For 19 crystals of space group I4/mmm that contain nitrogen, the maximum zone-centre phonon frequency without LO shift, minimum optical phonon frequency and density given here were obtained from MACE-MPA-0 calculations carried out with MACE. The mean atomic mass is fixed by the formula of each crystal and is therefore not a calculated quantity.

```json
[
  {"crystal": "Hf2MoN3", "max. phonon at Γ, no LO shift (cm⁻¹)": 472.6, "min. optical phonon at Γ (cm⁻¹)": 40.8, "density (g/cm³)": 12.089, "mean atomic mass (u)": 82.5},
  {"crystal": "ZrHf2CN2", "max. phonon at Γ, no LO shift (cm⁻¹)": 484.1, "min. optical phonon at Γ (cm⁻¹)": 106.1, "density (g/cm³)": 11.244, "mean atomic mass (u)": 81.4},
  {"crystal": "Hf2Mo3N5", "max. phonon at Γ, no LO shift (cm⁻¹)": 580.3, "min. optical phonon at Γ (cm⁻¹)": -31.6, "density (g/cm³)": 10.709, "mean atomic mass (u)": 71.5},
  {"crystal": "Hf2Ti2VN5", "max. phonon at Γ, no LO shift (cm⁻¹)": 629.1, "min. optical phonon at Γ (cm⁻¹)": 91.0, "density (g/cm³)": 9.107, "mean atomic mass (u)": 57.4},
  {"crystal": "Zr3HfN4", "max. phonon at Γ, no LO shift (cm⁻¹)": 489.9, "min. optical phonon at Γ (cm⁻¹)": 111.3, "density (g/cm³)": 8.723, "mean atomic mass (u)": 63.5},
  {"crystal": "ZrRu2N3", "max. phonon at Γ, no LO shift (cm⁻¹)": 525.5, "min. optical phonon at Γ (cm⁻¹)": -281.5, "density (g/cm³)": 8.228, "mean atomic mass (u)": 55.9},
  {"crystal": "Nb2MoCN2", "max. phonon at Γ, no LO shift (cm⁻¹)": 675.2, "min. optical phonon at Γ (cm⁻¹)": 101.1, "density (g/cm³)": 7.930, "mean atomic mass (u)": 53.6},
  {"crystal": "ZrNb2CN2", "max. phonon at Γ, no LO shift (cm⁻¹)": 543.5, "min. optical phonon at Γ (cm⁻¹)": 70.9, "density (g/cm³)": 7.532, "mean atomic mass (u)": 52.8},
  {"crystal": "Ga3InN4", "max. phonon at Γ, no LO shift (cm⁻¹)": 567.5, "min. optical phonon at Γ (cm⁻¹)": -150.1, "density (g/cm³)": 7.427, "mean atomic mass (u)": 47.5},
  {"crystal": "Nb2CrN3", "max. phonon at Γ, no LO shift (cm⁻¹)": 474.3, "min. optical phonon at Γ (cm⁻¹)": 46.8, "density (g/cm³)": 7.398, "mean atomic mass (u)": 46.6},
  {"crystal": "HfSi2N3", "max. phonon at Γ, no LO shift (cm⁻¹)": 638.1, "min. optical phonon at Γ (cm⁻¹)": -389.8, "density (g/cm³)": 7.268, "mean atomic mass (u)": 46.1},
  {"crystal": "YGaIn2N4", "max. phonon at Γ, no LO shift (cm⁻¹)": 523.2, "min. optical phonon at Γ (cm⁻¹)": -220.8, "density (g/cm³)": 7.222, "mean atomic mass (u)": 55.5},
  {"crystal": "Zr2VN3", "max. phonon at Γ, no LO shift (cm⁻¹)": 573.7, "min. optical phonon at Γ (cm⁻¹)": 112.9, "density (g/cm³)": 6.701, "mean atomic mass (u)": 45.9},
  {"crystal": "YAlIn2N4", "max. phonon at Γ, no LO shift (cm⁻¹)": 509.4, "min. optical phonon at Γ (cm⁻¹)": -340.5, "density (g/cm³)": 6.671, "mean atomic mass (u)": 50.2},
  {"crystal": "Ti3Nb2N5", "max. phonon at Γ, no LO shift (cm⁻¹)": 544.5, "min. optical phonon at Γ (cm⁻¹)": 72.1, "density (g/cm³)": 6.543, "mean atomic mass (u)": 39.9},
  {"crystal": "YIn2BN4", "max. phonon at Γ, no LO shift (cm⁻¹)": 1028.4, "min. optical phonon at Γ (cm⁻¹)": -379.8, "density (g/cm³)": 6.337, "mean atomic mass (u)": 48.2},
  {"crystal": "Y2Ga3N5", "max. phonon at Γ, no LO shift (cm⁻¹)": 787.1, "min. optical phonon at Γ (cm⁻¹)": -332.6, "density (g/cm³)": 6.114, "mean atomic mass (u)": 45.7},
  {"crystal": "Ti5C2N3", "max. phonon at Γ, no LO shift (cm⁻¹)": 644.9, "min. optical phonon at Γ (cm⁻¹)": 153.2, "density (g/cm³)": 5.144, "mean atomic mass (u)": 30.5},
  {"crystal": "Zr2N2O", "max. phonon at Γ, no LO shift (cm⁻¹)": 686.1, "min. optical phonon at Γ (cm⁻¹)": 130.9, "density (g/cm³)": 4.115, "mean atomic mass (u)": 45.3}
]
```

The density and the mean atomic mass tend to rise together: where the density is higher, the mean atomic mass is mostly higher too. Ga3InN4 and YGaIn2N4 go against this: Ga3InN4 has the higher density of the two (7.427 g/cm³ against 7.222 g/cm³), yet its mean atomic mass is lower (47.5 u against 55.5 u). Among the 6 crystals that contain hafnium, the density averages 9.857 g/cm³, whereas the others give a mean of 6.720 g/cm³. Among the entries, Hf2MoN3 has the highest density at 12.089 g/cm³, while Zr2N2O has the lowest, at 4.115 g/cm³. As is customary, imaginary phonon frequencies appear in the table as negative numbers, and each of them signals that the structure cannot be stable as it stands. These results say nothing about whether each of the crystals can be made, and several exist only on paper.